Point defects in crystals that contain sulfur compared by outward shift of the neighbours and maximum shift of a host atom

Tabulated are calculated outward shift of the neighbours and maximum shift of a host atom (PBE+D3(BJ), VASP) for 14 point defects in crystals that contain sulfur.

```
crystal,crystal structure,defect,mean outward shift of neighbours (Å),max. shift of a host atom (Å)
WTeS,P-6m2,"W vacancy (next to 6 Te), −1.2% biaxial strain in the (0001) plane, cell of 23 atoms",-0.096,0.10
TaMoSe2S2,P3m1,"Mo-on-Ta antisite, −1.5% biaxial strain in the (0001) plane, cell of 24 atoms",-0.028,0.03
Mo2SeS3,Pmm2,"S vacancy (site 2 of 3), cell of 23 atoms",-0.026,0.05
NbW2MoS8,P-6m2,"S vacancy (site 3 of 4), cell of 35 atoms",-0.023,0.03
ZrTiS4,P3m1,"Ti vacancy, cell of 23 atoms",-0.022,0.11
WS2,P6_3/mmc,"W vacancy, −1.5% biaxial strain in the (0001) plane, cell of 23 atoms",-0.019,0.07
TaMoS4,P-6m2,"S vacancy (next to 3 Mo), cell of 23 atoms",-0.018,0.06
MoS2,P6_3/mmc,"Mo vacancy, +1.5% biaxial strain in the (0001) plane, cell of 23 atoms",0.006,0.04
PtSeS,P2_1/m,"Pt vacancy, cell of 23 atoms",0.053,0.39
PtSnS4,P3m1,"Pt vacancy, cell of 23 atoms",0.139,1.17
In4Te2SeS,P3m1,"Te-on-In antisite (site 1 of 4), cell of 32 atoms",0.145,0.37
TiSnTe2S2,P3m1,"Te vacancy (next to 3 Ti), cell of 23 atoms",0.154,0.18
TiSeS,P-3m1,"S vacancy, cell of 23 atoms",0.167,0.17
TaNbSe3S,P3m1,"Se vacancy (site 1 of 6), cell of 35 atoms",0.222,0.65
```

The outward shift of the neighbours ranges from −0.096 Å for the W vacancy in WTeS to 0.222 Å for the Se vacancy in TaNbSe3S. A larger outward shift of the neighbours tends to go with a larger maximum shift of a host atom. The Mo vacancy in MoS2 and the W vacancy in WTeS run against this trend. The outward shift of the neighbours of the Mo vacancy in MoS2 is larger (0.006 Å against −0.096 Å), but its maximum shift of a host atom is smaller (0.04 Å against 0.10 Å). A mean outward shift of the neighbours of −0.046 Å holds for the 3 crystals that contain tungsten, compared with 0.072 Å for the others.